The surface energy and mean nearest-neighbour distance of films with (010) faces

Calculations with MACE-MPA-0 in MACE give the surface energy and mean nearest-neighbour distance of the 12 films with (010) faces listed below.

```
crystal         crystal structure    film  surface energy (J/m²)  mean nearest-neighbour distance (Å)
MgZn2CdO4(010)               Amm2   3.9 Å                  2.161                                 1.99
HfTiSiGe(010)              P2_1/m   5.5 Å                  1.665                                 2.55
NiCu4Ag(010)                   Cm   5.5 Å                  1.301                                 2.53
NiPdGe2(010)               P2_1/m   7.0 Å                  1.139                                 2.39
Ni3Ag2Sn2(010)                 Cm   8.0 Å                  0.925                                 2.54
ZrS2(010)                  P2_1/c   6.3 Å                  0.834                                 2.44
InS(010)                     Pnnm  10.7 Å                  0.641                                 2.55
Cu2GeSe3(010)                Imm2  11.7 Å                  0.293                                 2.38
BiSeCl(010)                  Pnma   4.2 Å                  0.226                                 2.62
MgCd4Te4S(010)                 Cm   9.1 Å                  0.193                                 2.70
ZnCdHgTe3(010)               Imm2   9.2 Å                  0.140                                 2.74
Hg(010)                       bcc  14.1 Å                  0.087                                 3.38
```

There is a tendency for the mean nearest-neighbour distance to be smaller in crystals whose surface energy is higher. The tendency does not hold for HfTiSiGe(010) and Cu2GeSe3(010). The surface energy of HfTiSiGe(010) is higher (1.665 J/m² against 0.293 J/m²), but its mean nearest-neighbour distance is larger (2.55 Å against 2.38 Å). Of all entries, MgZn2CdO4(010) shows the highest surface energy and Hg(010) the lowest surface energy.